Crystals that contain chlorine: calculated volume per atom, density and band gap

For 12 crystals that contain chlorine, the table reports volume per atom, density and band gap as obtained from calculations with r2SCAN. These calculations were carried out in VASP. Unlike the other columns, the mean atomic mass comes from the formula alone.

```
crystal       structure  mean atomic mass (u)  volume per atom (Å³)  density (g/cm³)  band gap (eV)
CsLi2Cl3           Cmcm                 42.19                 26.68              2.6            6.3
Li2BrCl           Fd-3m                 32.31                 18.41              2.9            6.1
Na3BrCl2          P-6m2                 36.63                 23.39              2.6            4.7
K2TeCl6          P2_1/c                 46.50                 29.80              2.6            3.0
YBiCl6           P4/mmm                 63.82                 37.91              2.8            2.9
ZnSiCl6             R-3                 38.27                 20.49              3.1            2.9
Cs2Pb2Br3Cl3       R-3m                102.63                 38.74              4.4            2.2
Ca3BiCl3          Pm-3m                 62.22                 30.92              3.3            2.2
Cs2PdCl6          Fm-3m                 64.99                 30.40              3.5            1.6
Rb2PbCl6          Fm-3m                 65.65                 30.11              3.6            1.6
Ca2FeClO3        P4/nmm                 31.35                 14.41              3.6            0.0
Sn2SbCl           P-6m2                 98.66                 30.58              5.4            0.0
```

Cs2Pb2Br3Cl3 shows the largest volume per atom in the table, with 38.74 Å³. Ca2FeClO3 lies at the other end, with 14.41 Å³. Crystals with a larger volume per atom tend to have a higher mean atomic mass. The trend does not hold for Ca3BiCl3 relative to Rb2PbCl6. The volume per atom is larger for Ca3BiCl3 (30.92 Å³) than for Rb2PbCl6 (30.11 Å³). The mean atomic mass of Ca3BiCl3 (62.22 u) is nonetheless lower than that of Rb2PbCl6 (65.65 u). With 30.40 Å³ and 30.58 Å³, the volumes per atom of Cs2PdCl6 and Sn2SbCl are close. Their mean atomic masses of 64.99 u and 98.66 u are not.